# Calculation record: volume per atom and density of crystals of space group Fm-3m

The following table holds the volume per atom and density of 18 crystals of space group Fm-3m. The values come from calculations in VASP with PBE. Unlike the other columns, the mean atomic mass comes directly from the formula.

```
crystal   volume per atom (Å³)  mean atomic mass (u)  density (g/cm³)
Cu3C                     10.63                    51              7.9
Al7Sn                    18.09                    38              3.5
YF7                      10.70                    28              4.3
NaBe3                    11.95                    13              1.7
Ta3Cr                    16.63                   149             14.8
MoBr3                    21.04                    84              6.6
SiTe2S6                  19.27                    53              4.6
Sb3Br                    26.78                   111              6.9
Lu3Bi                    27.86                   183             10.9
Ga2SnH6                  11.85                    29              4.1
K6SbP                    72.06                    48              1.1
W3Si                     15.26                   145             15.8
Si2SnSe6                 25.86                    72              4.6
Sr3Bi                    42.00                   118              4.7
BaBe3                    18.78                    41              3.6
LuBe3                    12.72                    51              6.6
Ba2MgWO6                 13.80                    58              7.0
Ti3Al                    16.70                    43              4.2
```

As a tendency, the crystals with the higher mean atomic masses also have the higher densities. The tendency does not hold for K6SbP compared with YF7. Although the mean atomic mass of K6SbP is higher, at 48 u against 28 u, its density of 1.1 g/cm³ is lower than the 4.3 g/cm³ of YF7. Density equals mean atomic mass over volume per atom. For K6SbP the volume per atom is 72.06 Å³, for YF7 it is 10.70 Å³. The extra room taken by the atoms of K6SbP makes it less dense than YF7 despite their greater mass. The density is highest for W3Si, at 15.8 g/cm³, and lowest for K6SbP, at 1.1 g/cm³.